## Computed maximum atomic spin moment and maximum gap near the Fermi level for a set of point defects in crystals that contain germanium

The table below lists the maximum atomic spin moment and maximum gap near the Fermi level of 8 point defects in crystals that contain germanium, as calculated with r2SCAN in VASP. Prior to these calculations, the structures had been relaxed using PBEsol.

| crystal | crystal structure | defect | max. spin moment of an atom (μB) | max. gap near the Fermi level (eV) |
|---|---|---|---|---|
| GeC3O8 | C2 | B-doped, cell of 24 atoms | 0.141 | 4.757 |
| Hf2SiGeO8 | I-4m2 | 12.5% N | 0.572 | 2.939 |
| SiGeSn2O8 | P2/m | Sn vacancy, cell of 47 atoms | 0.625 | 1.879 |
| SiGe5N8 | Cc | Ge vacancy (site 3 of 5), cell of 27 atoms | 0.706 | 1.786 |
| SiGe3O8 | C2 | 12.5% Cl | 0.343 | 1.439 |
| TiGeN2O | Cm | 8.33% C | 0.345 | 1.337 |
| Si2GeN4 | Cc | N vacancy (site 2 of 4), cell of 27 atoms | 0.252 | 1.239 |
| Mg2GeSnN4 | Pc | 25% Cu | 0.546 | 0.923 |

The maximum atomic spin moments range from 0.141 μB for B-doped GeC3O8 to 0.706 μB for the Ge vacancy in SiGe5N8. The maximum atomic spin moments and maximum gaps near the Fermi level in the table show no consistent connection.